## Point defects in crystals that contain platinum: maximum shift of a host atom, defect formation energy, outward shift of the neighbours and gap between filled and empty levels

The data set contains 8 point defects in crystals that contain platinum. For each, the maximum shift of a host atom, defect formation energy, outward shift of the neighbours and gap between filled and empty levels were calculated with rev-vdW-DF2, using VASP.

```
crystal     crystal structure                                                      defect  max. shift of a host atom (Å)  defect formation energy (eV)  mean outward shift of neighbours (Å)  gap between filled and empty levels (eV)
PtSnS4                  P-3m1                                Pt vacancy, cell of 23 atoms                            0.8                         3.720                                 -0.15                                     0.286
PtSnSe2S2                P3m1           Pt-on-S antisite (next to 3 Sn), cell of 24 atoms                            0.2                         1.335                                 -0.15                                     0.681
PtSn2Se2S4              P-3m1                                Pt vacancy, cell of 35 atoms                            0.8                         3.694                                 -0.13                                     0.106
PtSn2Se5S                P3m1            S-on-Sn antisite (site 2 of 2), cell of 36 atoms                            0.1                         1.836                                 -0.09                                     0.000
HfPtSe2S2                  Pm  Pt-on-S antisite (next to 1 Hf and 2 Pt), cell of 24 atoms                            0.2                         1.583                                 -0.07                                     0.518
PdPtSe2S2                P2_1                  Se vacancy (site 1 of 2), cell of 23 atoms                            0.4                         2.442                                 -0.07                                     0.075
PtSnSe3S                   Pm         S vacancy (next to 2 Pt and 1 Sn), cell of 23 atoms                            0.2                         2.002                                  0.09                                     0.000
Pt2SnSe3S3               P3m1                  Pt vacancy (next to 6 S), cell of 35 atoms                            0.4                         3.870                                  0.14                                     0.000
```

Across the table, the gap between filled and empty levels mostly falls as the outward shift of the neighbours rises, though not in every case. The tendency does not hold for the Pt-on-S antisite in HfPtSe2S2 and the Pt vacancy in PtSn2Se2S4. Although the outward shift of the neighbours of the Pt-on-S antisite in HfPtSe2S2 is larger (-0.07 Å compared with -0.13 Å), its gap between filled and empty levels, 0.518 eV, is larger than that of the Pt vacancy in PtSn2Se2S4, 0.106 eV. The defects are neutral, and their energies are for atoms exchanged with the pure elements.